**Crystals of three elements and their calculated minimum direct gaps**

We calculated the minimum direct gaps of 9 crystals of three elements using PW91 as implemented in VASP, and the results are collected in the following table. The geometries were taken from earlier relaxations performed with PBEsol. The column of mean atomic masses is derived from the formulas and is not a result of the calculations.

```
crystal              minimum direct gap (eV)  mean atomic mass (u)
SrCaF4 (R-3m)                            7.3                 33.95
SrHF (half-Heusler)                      4.8                 35.88
AlGaO3 (R32)                             4.2                 28.94
AlTlF4 (I4/mcm)                          4.2                 51.23
Cs4ZnCl6 (Im-3m)                         4.1                 73.61
ScInN2 (R-3m)                            2.6                 46.95
Y2SeO2 (I4/mmm)                          2.6                 57.76
CdPtCl6 (R-3)                            1.5                 65.02
MgZnTe2 (R3m)                            1.4                 86.22
```

The largest minimum direct gap in the table is found for SrCaF4, at 7.3 eV, and the smallest for MgZnTe2, at 1.4 eV. A smaller minimum direct gap is mostly found in crystals whose mean atomic mass is higher. Not all pairs follow the trend. For SrHF, the mean atomic mass is higher than for AlGaO3 (35.88 u against 28.94 u), while the minimum direct gap of SrHF (4.8 eV) is larger than that of AlGaO3 (4.2 eV). For the 3 crystals that contain fluorine, the mean minimum direct gap amounts to 5.4 eV, whereas the other crystals have a mean of 2.7 eV.